We calculated the Fermi velocity, mean nearest-neighbour distance and formation energy of 15 crystals of two elements. The method was RPBE, and the runs were done in GPAW. The mean atomic mass is the exception among the columns. It follows from the formula alone.

| crystal | structure | mean Fermi velocity (×10⁵ m/s) | mean atomic mass (u) | mean nearest-neighbour distance (Å) | formation energy (eV/atom) |
|---|---|---|---|---|---|
| VPd3 | Cu3Au type | 2.216 | 92.55 | 2.780 | -0.2341 |
| Co2Cu | P4/mmm | 2.335 | 60.47 | 2.412 | 0.7435 |
| FeSn2 | P4/mmm | 3.429 | 97.75 | 2.783 | 0.1551 |
| ScPd3 | Cu3Au type | 3.808 | 91.05 | 2.858 | -0.8271 |
| Ga2Fe | P4/mmm | 3.817 | 65.10 | 2.583 | -0.0911 |
| VN | rock salt | 4.129 | 32.47 | 2.078 | -0.7520 |
| RuSi2 | fluorite | 5.363 | 52.41 | 2.474 | -0.1971 |
| IrMo | WC type | 5.537 | 144.09 | 2.762 | -0.2004 |
| NbMo | R-3m | 5.602 | 94.43 | 2.755 | 0.2541 |
| InP | NiAs type | 6.249 | 72.90 | 2.807 | 0.0800 |
| WMo | R-3m | 6.262 | 139.90 | 2.739 | 0.3860 |
| TaC | zinc blende | 6.828 | 96.48 | 2.103 | -0.1466 |
| LaPd3 | Cu3Au type | 7.292 | 114.54 | 3.025 | -0.7778 |
| GaP | rock salt | 7.755 | 50.35 | 2.606 | 0.0028 |
| InP | WC type | 8.182 | 72.90 | 2.833 | 0.1802 |

For these crystals, the mean nearest-neighbour distance and the Fermi velocity show no clear link. In the table, InP (WC type) has the highest Fermi velocity. That value is 8.182 ×10⁵ m/s. At the other end sits VPd3, with 2.216 ×10⁵ m/s. Take ScPd3 and InP (WC type). The mean nearest-neighbour distance barely differs, 2.858 Å versus 2.833 Å. The Fermi velocity does differ, 3.808 ×10⁵ m/s versus 8.182 ×10⁵ m/s.